Table of Drude plasma energy and product of resistivity and mean free path for elemental crystals

For 6 elemental crystals, the table gives the Drude plasma energy and product of resistivity and mean free path as calculated with BLYP in SIESTA.

| crystal | Drude plasma energy (eV) | resistivity × mean free path (×10⁻¹⁶ Ω m²) |
|---|---|---|
| Ca (fcc) | 4.02 | 12.7 |
| Li (R-3m) | 6.57 | 9.4 |
| Li (hcp) | 6.58 | 9.4 |
| Li (bcc) | 6.78 | 9.2 |
| Li (fcc) | 6.71 | 9.2 |
| Ir (fcc) | 10.05 | 3.8 |

In general, the product of resistivity and mean free path is smaller for crystals whose Drude plasma energy is higher. Ir has the highest Drude plasma energy in the table (10.05 eV), and Ca has the lowest Drude plasma energy (4.02 eV).